# Calculated maximum gap near the Fermi level, defect formation energy and outward shift of the neighbours of point defects in crystals that contain germanium

Below, 9 point defects in crystals that contain germanium are compared by their maximum gap near the Fermi level, defect formation energy and outward shift of the neighbours, each calculated with PBE as implemented in VASP.

| crystal | crystal structure | defect | max. gap near the Fermi level (eV) | defect formation energy (eV) | mean outward shift of neighbours (Å) |
|---|---|---|---|---|---|
| Si4GeSnN8 | R3m | N vacancy (next to 3 Si and 1 Sn), cell of 27 atoms | 0.6 | 2.7 | -0.011 |
| Ga4GeO8 | C2/m | O vacancy (next to 2 Ga and 1 Ge), cell of 25 atoms | 0.8 | 4.4 | -0.018 |
| Si3Ge3N8 | R3 | Si vacancy, cell of 27 atoms | 1.9 | 9.6 | 0.171 |
| Si2GeSnO8 | Cmm2 | O vacancy (next to 1 Ge and 2 Si), cell of 23 atoms | 2.0 | 4.2 | 0.024 |
| Mg2SiGeO6 | R3 | Ge-on-Mg antisite (site 1 of 2), cell of 40 atoms | 2.6 | 5.3 | 0.112 |
| ZrHfGe2O8 | I-4 | O vacancy (site 2 of 2), cell of 23 atoms | 2.6 | 3.8 | -0.323 |
| MgGeO3 | R32 | Ge vacancy, cell of 39 atoms | 2.7 | 10.0 | 0.209 |
| Si2GeN4 | I-42d | Si-on-Ge antisite, cell of 28 atoms | 3.1 | -2.3 | -0.094 |
| Si3GeO8 | Cmmm | O vacancy (site 2 of 3), cell of 23 atoms | 3.4 | 4.5 | -0.172 |

There is a general trend for the outward shift of the neighbours to be larger where the defect formation energy is higher. The O vacancy in Si3GeO8 does not fit this tendency: its defect formation energy is higher than that of the N vacancy in Si4GeSnN8 (4.5 eV against 2.7 eV), yet its outward shift of the neighbours is smaller (-0.172 Å against -0.011 Å). The largest outward shift of the neighbours in the table belongs to the Ge vacancy in MgGeO3 (0.209 Å), and the smallest to the O vacancy in ZrHfGe2O8 (-0.323 Å).

Defect energies are given for neutral defects, with atoms exchanged with the pure elements.